I ran LAK calculations in VASP for 14 crystals that contain niobium. The table gives their minimum direct gaps. I took structures that had already been relaxed with PBEsol. The mean atomic mass is simply taken from the composition.

```
crystal         structure  mean atomic mass (u)  minimum direct gap (eV)
NbPb2BiO6            Pmm2                    81                     2.05
Nb2AuBiO6            Pmm2                    69                     1.16
TaNb2BiO10            P-4                    53                     1.44
LuScTaNbO8             P2                    52                     4.31
Ba2SrZr2Nb2O12       R-3m                    49                     2.77
K2TaNbO6           P4/mmm                    45                     2.60
KNaTaNbO6            Pmmm                    43                     2.51
Li2NbBiO6             R-3                    41                     2.11
Li2TaNbO6             R-3                    38                     3.61
Nb2O5                Pmmn                    38                     3.44
ScNbO4             Pmn2_1                    34                     3.10
NbAlO4             Pmn2_1                    31                     3.17
LiNbO3                R3c                    30                     4.09
LiNbO3               Amm2                    30                     3.90
```

Crystals with a higher mean atomic mass mostly have a smaller minimum direct gap. It is a tendency, not a strict rule. LuScTaNbO8 and ScNbO4 go against this. LuScTaNbO8 has the higher mean atomic mass, 52 u against 34 u. Yet its minimum direct gap is larger, 4.31 eV against 3.10 eV. 4 crystals in the table contain bismuth. Their mean minimum direct gap is 1.69 eV, against 3.35 eV for the others. TaNb2BiO10 and LuScTaNbO8 have nearly the same mean atomic mass, 53 u and 52 u. Their minimum direct gap differs clearly, 1.44 eV against 4.31 eV.